For this report I calculated the elastic constant C44 and Young's modulus of 11 crystals with the cubic perovskite structure, using PBEsol in Quantum ESPRESSO, and the results are gathered in the table below.

| crystal | C44 (GPa) | Young's modulus (GPa) |
|---|---|---|
| RbNbO3 | 104.74 | 304.1 |
| CaTiO3 | 98.34 | 278.7 |
| NaNbO3 | 75.62 | 274.3 |
| KBiO3 | 50.11 | 167.9 |
| CsSnCl3 | 5.34 | 27.7 |
| LiPbH3 | 35.34 | 61.4 |
| SrHfSe3 | 22.21 | 81.3 |
| BaWO3 | 78.97 | 259.5 |
| MgTaO3 | 12.90 | 128.3 |
| BaIrO3 | 76.83 | 183.4 |
| BaLiH3 | 44.96 | 95.7 |

Broadly speaking, the Young's modulus and the elastic constant C44 rise together, though there are some exceptions. One exception concerns MgTaO3 and LiPbH3. The Young's modulus is higher for MgTaO3 (128.3 GPa) than for LiPbH3 (61.4 GPa), while the elastic constant C44 of MgTaO3, at 12.90 GPa, is lower than that of LiPbH3, at 35.34 GPa.

Averaged over the 7 crystals that contain oxygen, the Young's modulus is 228.0 GPa, compared with 66.5 GPa for the rest. The Young's modulus ranges from 27.7 GPa for CsSnCl3 up to 304.1 GPa for RbNbO3.